**Calculated volume per atom, formation energy and density for crystals of space group P-3m1**

We calculated the volume per atom, formation energy and density of 8 crystals of space group P-3m1 with PBEsol, using VASP 6.6.1. The results are collected in the table.

```json
[
  {"crystal": "Cs2HfCdBr6", "volume per atom (Å³)": 33.22, "formation energy (eV/atom)": -1.43, "density (g/cm³)": 5.18},
  {"crystal": "SrZn2As2", "volume per atom (Å³)": 21.88, "formation energy (eV/atom)": -0.65, "density (g/cm³)": 5.59},
  {"crystal": "ZnSnTe2", "volume per atom (Å³)": 26.60, "formation energy (eV/atom)": -0.21, "density (g/cm³)": 6.86},
  {"crystal": "Ti2AlRu3", "volume per atom (Å³)": 13.78, "formation energy (eV/atom)": -0.77, "density (g/cm³)": 8.56},
  {"crystal": "Li2InRhO4", "volume per atom (Å³)": 12.50, "formation energy (eV/atom)": -1.42, "density (g/cm³)": 4.91},
  {"crystal": "PtSn3Te8", "volume per atom (Å³)": 28.45, "formation energy (eV/atom)": -0.21, "density (g/cm³)": 7.65},
  {"crystal": "CuAu2", "volume per atom (Å³)": 15.35, "formation energy (eV/atom)": -0.01, "density (g/cm³)": 16.49},
  {"crystal": "In6Au2Bi", "volume per atom (Å³)": 26.17, "formation energy (eV/atom)": -0.13, "density (g/cm³)": 9.11}
]
```

- CuAu2 came out with the highest density, 16.49 g/cm³, while Li2InRhO4 had the lowest density, 4.91 g/cm³.
- As a tendency, a higher density went with a higher formation energy in this table.
- Ti2AlRu3 and ZnSnTe2 went against the tendency. The density was higher for Ti2AlRu3 (8.56 g/cm³) than for ZnSnTe2 (6.86 g/cm³), while the formation energy of Ti2AlRu3 (-0.77 eV/atom) was lower than that of ZnSnTe2 (-0.21 eV/atom).